# Computed mean nearest-neighbour distance, formation energy, density and band gap of some crystals that contain zinc

For 8 crystals that contain zinc, the following table gives the mean nearest-neighbour distance, formation energy, density and band gap. All values were calculated with LDA, using SIESTA.

| crystal | structure | mean nearest-neighbour distance (Å) | formation energy (eV/atom) | density (g/cm³) | band gap (eV) |
|---|---|---|---|---|---|
| MgZnSe2 | Pmc2_1 | 2.467 | −0.9060 | 4.28 | 2.0 |
| MgZnCdTeSe2 | Cmc2_1 | 2.520 | −0.6676 | 5.10 | 1.3 |
| Zn3CdTe2S2 | P3m1 | 2.444 | −0.4326 | 5.33 | 0.0 |
| ZnSnAs2 | R3m | 2.492 | −0.0577 | 5.58 | 0.0 |
| Zn5Te3Se2 | I-4m2 | 2.529 | −0.3366 | 5.62 | 1.0 |
| Zn3CdTe2Se2 | P3m1 | 2.528 | −0.3500 | 5.70 | 0.0 |
| ZnAu2GeSe2S2 | Fmm2 | 2.362 | −0.1411 | 7.01 | 0.0 |
| Zn2PbSe3 | Immm | 2.645 | −0.3901 | 7.37 | 0.0 |

The highest density in the table belongs to Zn2PbSe3, at 7.37 g/cm³, and the lowest to MgZnSe2, at 4.28 g/cm³. On the whole, the band gap is smaller where the density is higher, though the tendency is not without exceptions. Not every pair fits, however. For Zn5Te3Se2 and Zn3CdTe2S2 the density is 5.62 g/cm³ and 5.33 g/cm³, and the band gap is 1.0 eV and 0.0 eV, so the higher density here goes with the larger band gap. ZnSnAs2 and Zn5Te3Se2 have nearly the same density (5.58 g/cm³ and 5.62 g/cm³), but clearly different band gap (0.0 eV and 1.0 eV).